This table collects 6 crystals of space group Amm2 that contain arsenic. Their minimum optical phonon frequency, maximum zone-centre phonon frequency without LO shift and band gap were calculated with CP2K at the PBE level.

```
crystal,min. optical phonon at Γ (cm⁻¹),"max. phonon at Γ, no LO shift (cm⁻¹)",band gap (eV)
Al4AsP3,88.59,421,1.43
Al4As3P,76.50,392,1.50
GaAl3As4,-117.22,371,0.98
In4As3P,44.29,283,0.00
Ga4Sb3As,-63.76,223,0.00
Ga4Bi3As,-107.72,217,0.00
```

There is a general trend in the table for the maximum zone-centre phonon frequency without LO shift to be higher where the band gap is larger. The trend does not hold for Al4As3P and Al4AsP3. Al4As3P has a larger band gap than Al4AsP3 (1.50 eV and 1.43 eV). Its maximum zone-centre phonon frequency without LO shift of 392 cm⁻¹ is still lower than the 421 cm⁻¹ of Al4AsP3.

In the phonon table below, a negative frequency stands for an imaginary one. An imaginary frequency means the structure is not stable in this form.